**Crystals that contain silicon: formation energy, volume per atom and density**

This entry collects the formation energy, volume per atom and density of 14 crystals that contain silicon. The values are results of PET-OMat-S calculations performed with UPET 0.3.1. It should be understood that the mean atomic mass follows from the formula and is not a calculated result.

```
crystal,mean atomic mass (u),formation energy (eV/atom),volume per atom (Å³),density (g/cm³)
HfPdSi2 (Pmc2_1),85.3,-0.483,16.32,8.7
NiPdSi (Amm2),64.4,-0.556,12.99,8.2
HfSi2 (Cmcm),78.2,-0.551,16.42,7.9
ZrPdRuSi2 (I-4m2),71.0,-0.767,15.75,7.5
Mn5Si2 (R-3m),47.3,-0.319,11.00,7.1
CuAgHgSiTe4 (I-4),113.8,-0.116,30.54,6.2
Ti2TaVSi4 (Pmm2),55.0,-0.382,14.76,6.2
Ti2PdSi3 (C222),47.7,-0.503,14.67,5.4
NiSi (rock salt),43.4,0.033,13.34,5.4
HfTiV2Si8 (Cm),46.1,-0.407,14.27,5.4
ZrVSi2 (Pmn2_1),49.6,-0.637,15.45,5.3
Ti3NiSi4 (Pm),39.3,-0.539,14.22,4.6
GaSi3 (Fm-3m),38.5,0.485,15.82,4.0
SiC (Iba2),20.0,0.419,10.12,3.3
```

Of the crystals in the table, CuAgHgSiTe4 has the largest volume per atom, at 30.54 Å³, and SiC the smallest, at 10.12 Å³. In general, a higher mean atomic mass is accompanied by a larger volume per atom, though the relation is not strict. An exception is found in NiPdSi and GaSi3. The mean atomic mass of NiPdSi is higher (64.4 u against 38.5 u), but its volume per atom, at 12.99 Å³, is smaller than that of GaSi3, at 15.82 Å³.